### Calculated minimum optical phonon frequency and density for elemental crystals

This table holds the calculated minimum optical phonon frequency and density of 10 elemental crystals. The calculations were done in CP2K at the PBE level.

| crystal | structure | min. optical phonon at Γ (cm⁻¹) | density (g/cm³) |
|---|---|---|---|
| Mo | P6/mmm | -203.9 | 9.886 |
| Bi | R-3m | 73.2 | 9.328 |
| Nb | P6/mmm | -169.7 | 8.346 |
| Zr | P6/mmm | 62.9 | 6.456 |
| Ge | I4_1/amd | 67.5 | 6.187 |
| Te | P3_221 | 79.9 | 6.067 |
| As | R-3m | 179.7 | 5.503 |
| C | I4/mmm | 764.6 | 3.306 |
| Si | R-3 | 135.4 | 2.562 |
| Si | I4/mmm | 146.9 | 2.165 |

Crystals with a higher density mostly have a lower minimum optical phonon frequency. This does not hold for Bi and Zr. The density of Bi is higher (9.328 g/cm³ against 6.456 g/cm³), but its minimum optical phonon frequency of 73.2 cm⁻¹ is higher than the 62.9 cm⁻¹ of Zr. Likewise, As does not follow the tendency when set beside Si (R-3). Its density (5.503 g/cm³) is higher than that of Si (R-3) (2.562 g/cm³), while its minimum optical phonon frequency (179.7 cm⁻¹) is higher than that of Si (R-3) (135.4 cm⁻¹). The highest minimum optical phonon frequency in the table belongs to C, with 764.6 cm⁻¹, and the lowest to Mo, with -203.9 cm⁻¹.

Look for negative entries among the phonon frequencies. Each one marks an imaginary frequency, which means the structure would not stay in this form.